### Crystals of space group P6_3/mmc that contain oxygen: mean nearest-neighbour distance and density

PET-OMat-S calculations in UPET supplied the mean nearest-neighbour distance and density of the 6 crystals of space group P6_3/mmc that contain oxygen in the following table. The mean atomic mass is fixed by the composition and is not an outcome of the calculations.

| crystal | mean atomic mass (u) | mean nearest-neighbour distance (Å) | density (g/cm³) |
|---|---|---|---|
| AgBiO2 | 87.21 | 2.1553 | 7.665 |
| InAuO2 | 85.95 | 2.1029 | 9.268 |
| MnPbO3 | 62.03 | 2.0993 | 7.722 |
| BaCoO3 | 48.85 | 2.0807 | 5.955 |
| Mg4Ga2O7 | 26.82 | 1.9773 | 3.833 |
| Na2CO3 | 17.66 | 1.7011 | 2.301 |

Every crystal holds the same place in the order of mean atomic mass as in the order of mean nearest-neighbour distance. Of the crystals in the table, AgBiO2 has the largest mean nearest-neighbour distance, at 2.1553 Å, and Na2CO3 the smallest, at 1.7011 Å.